Computed maximum shift of a host atom and outward shift of the neighbours across point defects in crystals that contain silicon

We ran CHGNet 0.3.0+D3(BJ) calculations in the chgnet package for 6 point defects in crystals that contain silicon. The table gives the resulting maximum shift of a host atom and outward shift of the neighbours for each of them.

| crystal | crystal structure | defect | max. shift of a host atom (Å) | mean outward shift of neighbours (Å) |
|---|---|---|---|---|
| SiGe5N8 | Pm | N vacancy (site 3 of 8), cell of 27 atoms | 0.033 | 0.0 |
| NaLiSiH6 | F-43m | H vacancy, cell of 35 atoms | 0.211 | 0.2 |
| Si2CO6 | C2 | Si-on-C antisite, cell of 36 atoms | 0.215 | 0.2 |
| BaTlSiH | P3m1 | H vacancy, cell of 35 atoms | 0.132 | 0.1 |
| ZnSiO3 | R32 | Si vacancy, cell of 39 atoms | 0.297 | 0.2 |
| ZrHfSi2O8 | I-4m2 | Zr-on-Hf antisite, cell of 48 atoms | 0.021 | 0.0 |

At the top of the range, the maximum shift of a host atom of the Si vacancy in ZnSiO3 is largest, at 0.297 Å. At the bottom sits the Zr-on-Hf antisite in ZrHfSi2O8, with 0.021 Å. Sorting the table by outward shift of the neighbours shows that the maximum shift of a host atom mostly increases along with it, in the sense that a larger outward shift of the neighbours tends to go with a larger maximum shift of a host atom.